Table of volume per atom and band gap for crystals of space group P3_121

The table lists the volume per atom and band gap of 6 crystals of space group P3_121. All values were calculated with PBE in SIESTA.

```
crystal  volume per atom (Å³)  band gap (eV)
HgS                      21.0          0.000
HgSe                     23.7          0.000
Ga2O3                    14.0          1.491
Al2O3                    12.4          3.450
SiO2                     12.6          5.680
B2O3                      9.3          6.317
```

- Of all crystals here, HgSe has the largest volume per atom, with 23.7 Å³. At the other end is B2O3, with 9.3 Å³.
- In most cases, a larger band gap comes with a smaller volume per atom.
- SiO2 and Al2O3 break the pattern. The band gap is 5.680 eV for SiO2 and 3.450 eV for Al2O3. The volume per atom is 12.6 Å³ for SiO2 and 12.4 Å³ for Al2O3, so that of SiO2 is larger.
- Along B2O3 9.3 Å³, Al2O3 12.4 Å³, Ga2O3 14.0 Å³, only one element is replaced, each time by the next one down its group. Each step raises the volume per atom.

Calculated with PBE, band gaps tend to be smaller than measured values. With PBE, volumes tend to be slightly too large. The densities are then slightly too low.